**Values of change in volume per atom, gap between filled and empty levels, substitution energy and distance to the site's neighbours obtained for point defects in crystals that contain silicon**

Calculations with PBEsol in VASP 6.6.1 gave the change in volume per atom, gap between filled and empty levels, substitution energy and distance to the site's neighbours of 6 point defects in crystals that contain silicon, which are collected in the table below.

| crystal | crystal structure | defect | change in volume (%) | gap between filled and empty levels (eV) | substitution energy (eV) | mean distance to neighbours (Å) |
|---|---|---|---|---|---|---|
| Mg2SiGeN4 | P2_1 | S-doped, cell of 32 atoms | 4.2 | 0.0 | 3.18 | 2.3291 |
| TiSiC2 | P3m1 | As-doped, cell of 48 atoms | 2.9 | 0.0 | 1.95 | 2.3447 |
| ZnSiAs2 | I-42d | Cd-doped, cell of 32 atoms | 1.4 | 1.0 | 0.43 | 2.5711 |
| VCoSi | I-4m2 | Ta-doped, −1% biaxial strain in the (001) plane, cell of 24 atoms | 1.0 | 0.5 | 0.07 | 2.3691 |
| HfSiC2 | R3m | Al-doped, cell of 48 atoms | 0.4 | 0.0 | 0.71 | 2.0658 |
| Hf2Si3C5 | P3m1 | Zr-doped, cell of 40 atoms | 0.2 | 1.1 | 0.27 | 2.1127 |

The table showed a tendency for the substitution energy to be lower in crystals where the gap between filled and empty levels was larger. One exception was Cd-doped ZnSiAs2, whose gap between filled and empty levels of 1.0 eV was larger than the 0.5 eV of Ta-doped VCoSi, while its substitution energy, 0.43 eV, was higher than that of Ta-doped VCoSi, 0.07 eV. All defects were treated as neutral, and their energies referred to atoms exchanged with the pure elements.